What this table holds is the shear modulus, bulk modulus and mean nearest-neighbour distance of 8 crystals of space group P1. None of it is measured: every value comes from SevenNet-l3i5 calculations run in SevenNet 0.13.0.

```
crystal         shear modulus (GPa)  bulk modulus (GPa)  mean nearest-neighbour distance (Å)
ZrTiSi2N4O2                    39.4                 102                                 1.73
ScAl5WO12                      73.4                 178                                 1.90
Mg4Hf2SiGeN8                   60.2                 141                                 1.94
Y2Sc6AlGaN10                  106.9                 181                                 2.17
Al3Ga5Te2Se2S4                 12.3                  28                                 2.38
Cd4Si3GeAs4P4                  22.8                  62                                 2.39
AlGa3In2Sb3As3                 20.8                  48                                 2.59
NbWMo2Si4Ge4                   95.0                 196                                 2.66
```

The shear modulus and the bulk modulus go the same way on the whole, in that the higher the one, the higher the other, as a rule rather than without fail. The tendency does not hold for every pair. Y2Sc6AlGaN10 has the higher shear modulus (106.9 GPa against 95.0 GPa for NbWMo2Si4Ge4), yet its bulk modulus of 181 GPa is lower than that of NbWMo2Si4Ge4, at 196 GPa. NbWMo2Si4Ge4 comes out with the highest bulk modulus in the table, 196 GPa, while Al3Ga5Te2Se2S4 has the lowest, 28 GPa.